Mean nearest-neighbour distance and band gap across a set of crystals of space group Imm2 that contain silicon

The table summarizes r2SCAN+rVV10 results from the unnamed code for the mean nearest-neighbour distance and band gap of 8 crystals of space group Imm2 that contain silicon.

```
crystal       mean nearest-neighbour distance (Å)  band gap (eV)
Mo2Si3C5                                    1.917           0.00
CoNiIrSi6                                   2.315           0.00
Si3GeSn4O16                                 1.848           2.71
Nb2Si3C5                                    1.928           0.00
Si5Ge4C                                     2.200           0.00
SiGe3Sn4O16                                 1.896           2.17
SiGe                                        2.371           0.70
TiZn2Ni2SiO8                                1.825           2.43
```

In this set the band gap and the mean nearest-neighbour distance pull in opposite directions: where the band gap is larger, the mean nearest-neighbour distance is mostly smaller. Not every crystal follows this pattern. Compare SiGe and Mo2Si3C5, whose band gap values are 0.70 eV and 0.00 eV, respectively. Although the band gap of SiGe is larger, its mean nearest-neighbour distance (2.371 Å) is larger than that of Mo2Si3C5 (1.917 Å). Whether each of these crystals can be made is not something calculations like these reveal. Some of them exist only on paper.